Take 8 crystals that contain oxygen. Their bulk modulus and volume per atom, as listed below, were obtained from PBE calculations in VASP 6.6.1.

| crystal | structure | bulk modulus (GPa) | volume per atom (Å³) |
|---|---|---|---|
| Zr3GeO8 | Pmmm | 192.33 | 12.36 |
| GeSnO4 | I-4m2 | 147.97 | 12.58 |
| LaTaGe2O8 | I-4m2 | 164.86 | 13.14 |
| BaSrHfTiO6 | Pmmm | 162.30 | 13.59 |
| Ba2TiSnO6 | Fm-3m | 148.39 | 13.88 |
| Ba2SnPbO6 | P4/mmm | 108.45 | 15.61 |
| Ba3CdO4 | Pm-3m | 71.31 | 20.39 |
| TiO2 | Fd-3m | 90.49 | 24.73 |

Zr3GeO8 has the highest bulk modulus here, 192.33 GPa. Ba3CdO4 has the lowest, 71.31 GPa. The volume per atom and the bulk modulus tend to go opposite ways. A larger volume per atom usually comes with a lower bulk modulus. There can be exceptions. Compare BaSrHfTiO6 with GeSnO4. The volume per atom is 13.59 Å³ for BaSrHfTiO6 and 12.58 Å³ for GeSnO4. The bulk modulus is 162.30 GPa for BaSrHfTiO6 and 147.97 GPa for GeSnO4. So here the trend breaks, since the bulk modulus of BaSrHfTiO6 is higher. Take the 3 crystals that contain germanium as one group. Their bulk modulus averages 168.39 GPa. Everything else averages 116.19 GPa.